For 10 crystals that contain yttrium, the formation energy and volume per atom were calculated with revPBE, using GPAW 26.7.0. The results are given in the table below. The mean atomic mass is taken from the formula of each crystal and was not calculated.

```
crystal,structure,mean atomic mass (u),formation energy (eV/atom),volume per atom (Å³)
YTe,NiAs type,108,-1.3213,30.08
Y2MgAu2Sn,P3m1,119,-0.6853,24.42
YGe2Pb2,P-3m1,130,-0.2699,29.82
Y3GaC,Pm-3m,70,-0.5362,23.32
YTe,rock salt,108,-1.2966,29.78
LaYO3,P3m1,55,-3.2749,15.54
YAl2Ge2,P-3m1,58,-0.4025,21.48
YPt5,P6/mmm,177,-0.6727,18.64
Y3InC,Pm-3m,79,-0.5951,24.17
YTe,WC type,108,-1.2886,30.06
```

- Of the crystals in the table, YGe2Pb2 has the highest formation energy, at -0.2699 eV/atom, and LaYO3 has the lowest, at -3.2749 eV/atom.
- Knowing the formation energy of a crystal in this table says little about its mean atomic mass.
- Although Y2MgAu2Sn and YPt5 share almost the same formation energy (-0.6853 eV/atom against -0.6727 eV/atom), the mean atomic mass of Y2MgAu2Sn is 119 u and that of YPt5 is 177 u.